**Computed density and volume per atom for a set of crystals of space group P4/mcc**

The following values of density and volume per atom for 11 crystals of space group P4/mcc are calculated, not measured. The calculations used r2SCAN as implemented in VASP. The mean atomic mass given for each crystal follows from its formula alone.

```
crystal	density (g/cm³)	volume per atom (Å³)	mean atomic mass (u)
TaTe4	7.58	30.30	138
TaI4	5.00	45.70	138
Hf4CoP	12.55	17.73	134
TaSe4	7.20	22.92	99
Nb4CoP	8.20	15.57	77
Nb4FeSi	7.89	15.98	76
TaCl4	3.63	29.49	65
TaS4	5.47	18.77	62
Sr2HfSnO6	7.02	13.45	57
TaO4	7.72	10.53	49
Sr2MgWO6	6.33	12.57	48
```

On the whole, the mean atomic mass tends to be higher where the volume per atom is larger. TaCl4 and Hf4CoP run against this trend. The volume per atom of TaCl4 is larger (29.49 Å³ versus 17.73 Å³), while its mean atomic mass is lower (65 u versus 134 u). TaS4 and Nb4CoP also run against the trend: TaS4 has the larger volume per atom (18.77 Å³ against 15.57 Å³), yet its mean atomic mass of 62 u is lower than that of Nb4CoP (77 u). Crystals that contain oxygen, of which there are 3, have a mean volume per atom of 12.18 Å³. The rest average 24.56 Å³. Of the crystals listed, TaI4 has the largest volume per atom (45.70 Å³) and TaO4 the smallest (10.53 Å³).